The following table covers 11 crystals that contain arsenic. It shows their calculated formation energy, maximum zone-centre phonon frequency without LO shift and minimum optical phonon frequency, obtained with PBEsol in VASP 6.6.1. One column needs no calculation at all. The mean atomic mass comes straight from the chemical formula.

```
crystal     structure  formation energy (eV/atom)  max. phonon at Γ, no LO shift (cm⁻¹)  mean atomic mass (u)  min. optical phonon at Γ (cm⁻¹)
NiAs2            Pnnm                       −0.30                                 296.4                 69.51                            117.1
BeSiAs2         I-42d                       −0.20                                 558.6                 46.74                            114.8
Al3AsP2          P3m1                       −0.52                                 433.7                 36.30                             74.2
AlGa3As3P          Pm                       −0.36                                 412.2                 61.49                             72.3
AlIn2AsP2        Imm2                       −0.30                                 416.8                 65.58                             67.3
AlGa4InAs6         Cm                       −0.31                                 350.3                 72.52                             54.7
In3As2P          P3m1                       −0.19                                 304.6                 87.55                             38.5
GePbAs2         I-42d                        0.12                                 266.7                107.42                             30.0
GaIn4SbAs4        R3m                       −0.18                                 245.1                 95.05                             29.1
In5Sb3As2        Imm2                       −0.11                                 210.5                108.92                             27.5
LuAsO3           R-3c                       −2.07                                 559.2                 59.58                           −304.9
```

Of all the crystals here, GePbAs2 has the highest formation energy, with 0.12 eV/atom. The lowest formation energy is found for LuAsO3, with −2.07 eV/atom. Most crystals with a higher formation energy also have a higher mean atomic mass. This is a tendency, not a strict rule. The tendency does not hold everywhere. Take BeSiAs2 and AlGa4InAs6. The formation energy of BeSiAs2 is −0.20 eV/atom and that of AlGa4InAs6 is −0.31 eV/atom, so BeSiAs2 has the higher formation energy. Even so, the mean atomic mass of BeSiAs2 is lower than that of AlGa4InAs6, 46.74 u compared with 72.52 u. In this table, a negative phonon frequency stands for an imaginary one. An imaginary frequency means the structure is not stable in this form.